**Table of minimum optical phonon frequency, maximum zone-centre phonon frequency without LO shift and density: crystals that contain tin**

The table collects calculated minimum optical phonon frequency, maximum zone-centre phonon frequency without LO shift and density for 15 crystals that contain tin. The method was r2SCAN, and the unnamed program.

```
crystal        structure  min. optical phonon at Γ (cm⁻¹)  max. phonon at Γ, no LO shift (cm⁻¹)  density (g/cm³)
Sn3N4             P6_3/m                               62                                   777              5.9
SnS2                Pbcn                               51                                   348              4.5
CdAg2SnSe4         I-42m                               27                                   227              5.6
Nb2SnC          P6_3/mmc                               76                                   622              8.3
Ni2AgSn          Heusler                              145                                   204             10.0
Hf2SiSnO8          I-4m2                               45                                   953              7.3
Sn7C               P-43m                               44                                   427              5.9
LaPdSn      half-Heusler                               86                                   133              7.5
Si3Ge4Sn           P-4m2                               62                                   398              4.5
SiSn                P3m1                               43                                   351              4.5
Zr2TiSnO8          I-42m                               89                                   731              6.0
Ge3Sn               P2/m                               41                                   280              5.4
EuSn3         Cu3Au type                              -26                                   129              7.8
MgAg2SnSe4         I-42m                               35                                   280              5.1
TiSi2SnO8           Cmmm                              148                                   869              5.1
```

In this table, minimum optical phonon frequency and density show no clear relation to each other. By convention, imaginary phonon frequencies are printed here as negative numbers. Any such value tells us that the structure is not stable in this form.